We calculated the defect formation energy and outward shift of the neighbours of 7 oxygen vacancies in crystals that contain oxygen with MACE-MPA-0 in MACE. The table gives the values.

<table>
<tr><th>crystal</th><th>crystal structure</th><th>defect</th><th>defect formation energy (eV)</th><th>mean outward shift of neighbours (Å)</th></tr>
<tr><td>PbSb2S3O3</td><td>Cm</td><td>O vacancy (site 1 of 2), cell of 26 atoms</td><td>2.4</td><td>0.1</td></tr>
<tr><td>CaSO4</td><td>Pmn2_1</td><td>O vacancy (site 1 of 3), cell of 23 atoms</td><td>2.9</td><td>−0.2</td></tr>
<tr><td>ZrTiPb2O6</td><td>P4mm</td><td>O vacancy (next to 1 Ti), cell of 29 atoms</td><td>4.9</td><td>0.6</td></tr>
<tr><td>La2TiZnO6</td><td>R-3</td><td>O vacancy, cell of 29 atoms</td><td>5.3</td><td>−0.1</td></tr>
<tr><td>ZrHfSi2O8</td><td>I-4m2</td><td>O vacancy (site 1 of 2), cell of 35 atoms</td><td>5.6</td><td>−0.2</td></tr>
<tr><td>LaYTa2O8</td><td>C2</td><td>O vacancy (site 1 of 4), cell of 23 atoms</td><td>6.3</td><td>0.0</td></tr>
<tr><td>MgZnAl4O8</td><td>Cm</td><td>O vacancy (site 1 of 8), cell of 27 atoms</td><td>7.2</td><td>0.0</td></tr>
</table>

The outward shift of the neighbours did not follow the defect formation energy in any clear way across these crystals.

The defects were neutral, and their energies referred to atoms exchanged with the pure elements.